Defect formation energy and density of states near the Fermi level for point defects in crystals that contain gold, as calculated

The table below lists the defect formation energy and density of states near the Fermi level of 11 point defects in crystals that contain gold, all calculated with r2SCAN in GPAW.

\begin{tabular}{lrrrr}
\hline
crystal & crystal structure & defect & defect formation energy (eV) & DOS within 0.4 eV of the Fermi level (states/eV per atom) \\
\hline
YAuPb & half-Heusler & Au-on-Y antisite, cell of 24 atoms & 3.79 & 0.27 \\
Zr3Au & Pm-3n & Au vacancy, cell of 31 atoms & 2.90 & 1.00 \\
InAuO2 & R-3m & Au interstitial, cell of 29 atoms & 2.82 & 0.07 \\
Al2Au & antifluorite & Al interstitial, cell of 25 atoms & 2.17 & 0.22 \\
NaAu2 & cubic Laves & Na vacancy, cell of 23 atoms & 1.47 & 0.25 \\
Li2AuGe & F-43m & Li vacancy (next to 4 Ge and 4 Li), cell of 31 atoms & 0.97 & 0.26 \\
ScAu3 & P6\_3/mmc & Au vacancy, cell of 23 atoms & 0.95 & 0.49 \\
Ga2InAu2 & P6\_3/mmc & Au-on-Ga antisite, cell of 30 atoms & 0.65 & 0.32 \\
HfAu2 & I4/mmm & Au vacancy, cell of 26 atoms & 0.44 & 0.46 \\
Cu3Au & Cu3Au type & Au-on-Cu antisite, cell of 32 atoms & 0.42 & 0.28 \\
MgAu & CsCl type & Mg-on-Au antisite, cell of 32 atoms & -0.28 & 0.27 \\
\hline
\end{tabular}

Knowing the defect formation energy of a crystal in this table tells us little about its density of states near the Fermi level. The density of states near the Fermi level is highest for the Au vacancy in Zr3Au, at 1.00 states/eV per atom, and lowest for the Au interstitial in InAuO2, at 0.07 states/eV per atom.

Each defect is neutral, and its energy assumes that atoms are exchanged with the pure elements.